We calculated minimum direct gap, mean nearest-neighbour distance and electron affinity for 7 films with (001) faces that contain selenium with PBEsol, running GPAW 26.7.0. The values follow.

```json
[
  {"crystal": "NbSeBr(001)", "crystal structure": "F-43m", "film": "10.3 Å", "minimum direct gap (eV)": 0.256, "mean nearest-neighbour distance (Å)": 2.57, "electron affinity (eV)": 4.41},
  {"crystal": "PdPtSe2S2(001)", "crystal structure": "P2_1/c", "film": "5.6 Å", "minimum direct gap (eV)": 0.790, "mean nearest-neighbour distance (Å)": 2.28, "electron affinity (eV)": 4.53},
  {"crystal": "Sn2PbSe3(001)", "crystal structure": "–", "film": "9 Å, Sn at the surface", "minimum direct gap (eV)": 0.249, "mean nearest-neighbour distance (Å)": 2.91, "electron affinity (eV)": 4.09},
  {"crystal": "MgSe(001)", "crystal structure": "rock salt", "film": "8.2 Å", "minimum direct gap (eV)": 2.277, "mean nearest-neighbour distance (Å)": 2.67, "electron affinity (eV)": 3.53},
  {"crystal": "BaTiAg2Se4(001)", "crystal structure": "I222", "film": "8.4 Å", "minimum direct gap (eV)": 1.210, "mean nearest-neighbour distance (Å)": 2.55, "electron affinity (eV)": 4.36},
  {"crystal": "SnSe(001)", "crystal structure": "rock salt", "film": "8.9 Å", "minimum direct gap (eV)": 0.185, "mean nearest-neighbour distance (Å)": 2.87, "electron affinity (eV)": 3.91},
  {"crystal": "TlHgSe(001)", "crystal structure": "–", "film": "7 Å, Tl at the surface", "minimum direct gap (eV)": 0.465, "mean nearest-neighbour distance (Å)": 2.91, "electron affinity (eV)": 3.83}
]
```

Electron affinity and mean nearest-neighbour distance tend to move in opposite directions in this table. An exception is Sn2PbSe3(001). Its electron affinity, 4.09 eV, is larger than that of MgSe(001), 3.53 eV, but its mean nearest-neighbour distance, 2.91 Å, is larger than the 2.67 Å of MgSe(001). PdPtSe2S2(001) has the largest electron affinity in the table, 4.53 eV. The smallest belongs to MgSe(001), with 3.53 eV.